For 11 crystals that contain niobium, the elastic constant C12, maximum zone-centre phonon frequency without LO shift and density listed in the table are results of calculations carried out with the unnamed plane-wave code at the PBEsol level.

| crystal | C12 (GPa) | max. phonon at Γ, no LO shift (cm⁻¹) | density (g/cm³) |
|---|---|---|---|
| Li2TaNbO6 (P4/m) | 111 | 876.7 | 5.7 |
| Li2NbVO6 (P4/m) | 108 | 845.6 | 4.1 |
| Nb2AlC (P6_3/mmc) | 98 | 654.6 | 6.5 |
| Nb2SiC (P-6m2) | 221 | 635.7 | 6.9 |
| ZrTi2NbN4 (P4mm) | 251 | 609.8 | 6.8 |
| ZrNbN (P3m1) | 134 | 524.2 | 7.5 |
| TaNbSe8 (P422) | 28 | 263.5 | 6.8 |
| NbW4 (R-3m) | 200 | 253.9 | 17.2 |
| TaNbTe8 (P422) | 20 | 220.4 | 7.5 |
| TaNbAg2 (P4/mmm) | 83 | 199.8 | 12.1 |
| TaNb2 (I4/mmm) | 144 | 197.3 | 11.6 |

In most of these crystals a higher density is matched by a lower maximum zone-centre phonon frequency without LO shift, although this holds as a tendency rather than a rule. One departure from the trend concerns NbW4 and TaNb2. Although the density of NbW4 is higher, at 17.2 g/cm³ compared with 11.6 g/cm³, its maximum zone-centre phonon frequency without LO shift is higher, 253.9 cm⁻¹ against 197.3 cm⁻¹. Nb2SiC and TaNbSe8 have nearly the same density, 6.9 g/cm³ and 6.8 g/cm³, but clearly different maximum zone-centre phonon frequencies without LO shift, 635.7 cm⁻¹ and 263.5 cm⁻¹.